## Crystals that contain germanium: longitudinal speed of sound, volume per atom and bulk modulus

I calculated the longitudinal speed of sound, volume per atom and bulk modulus of 6 crystals that contain germanium with PET-MAD-S 1.6, using UPET, and the values are collected in the table below.

| crystal | structure | longitudinal speed of sound (km/s) | volume per atom (Å³) | bulk modulus (GPa) |
|---|---|---|---|---|
| Ge7Pb3 | Cm | 3.44 | 28.05 | 48.4 |
| SiGe8Sn | Cm | 4.64 | 23.74 | 60.9 |
| Li4La4Si5Ge | Cm | 5.08 | 21.24 | 60.8 |
| Zr4Si7Ge | Cm | 6.69 | 16.96 | 113.9 |
| Ti2TaGe6 | C222 | 5.29 | 15.80 | 117.6 |
| SiGeO4 | Cmmm | 9.75 | 8.54 | 267.3 |

There is a loose tendency for crystals with a larger volume per atom to have a lower longitudinal speed of sound. One case that goes against this is Zr4Si7Ge and Ti2TaGe6: Zr4Si7Ge has the larger volume per atom of the two (16.96 Å³ against 15.80 Å³), yet its longitudinal speed of sound of 6.69 km/s is higher than the 5.29 km/s of Ti2TaGe6. The spread in volume per atom is set by Ge7Pb3, at 28.05 Å³, and SiGeO4, at 8.54 Å³.